# The density of states near the Fermi level, formation energy, volume per atom and net spin moment per atom of crystals that contain cobalt from calculation

We calculated the density of states near the Fermi level, formation energy, volume per atom and net spin moment per atom of 9 crystals that contain cobalt with PW91, using VASP, and collected the results in the table below.

```
crystal    structure  DOS within 0.2 eV of the Fermi level (states/eV per atom)  formation energy (eV/atom)  volume per atom (Å³)  net moment per atom (μB)
CoRh       CsCl type                                                        1.6                      0.1861                 13.08                      1.54
CoPd            R-3m                                                        1.2                      0.1091                 13.39                      1.06
MgCo4Ge        P-6m2                                                        1.6                      0.1048                 12.10                      0.55
CoPt       CsCl type                                                        1.8                      0.0957                 13.72                      1.14
CoRh           P-3m1                                                        1.4                      0.0736                 12.71                      0.88
TaCo6SiGe        P-6                                                        1.2                     -0.1265                 11.96                      0.33
NbAlCo2       P4/mmm                                                        0.9                     -0.3247                 13.22                      0.38
TaAlCo2       P4/mmm                                                        0.8                     -0.3640                 13.24                      0.36
HfCo       CsCl type                                                        1.0                     -0.4139                 15.69                      0.34
```

A higher formation energy was, as a rule, accompanied by a larger net spin moment per atom. Against this tendency, the formation energy of TaCo6SiGe (-0.1265 eV/atom) exceeded that of TaAlCo2 (-0.3640 eV/atom), while the net spin moment per atom of TaCo6SiGe, at 0.33 μB, was smaller than that of TaAlCo2, at 0.36 μB. Of the crystals listed, CoRh (CsCl type) had the largest net spin moment per atom (1.54 μB) and TaCo6SiGe the smallest (0.33 μB).

Volumes from PW91 tend to exceed measured ones slightly, so the densities obtained were likely somewhat underestimated.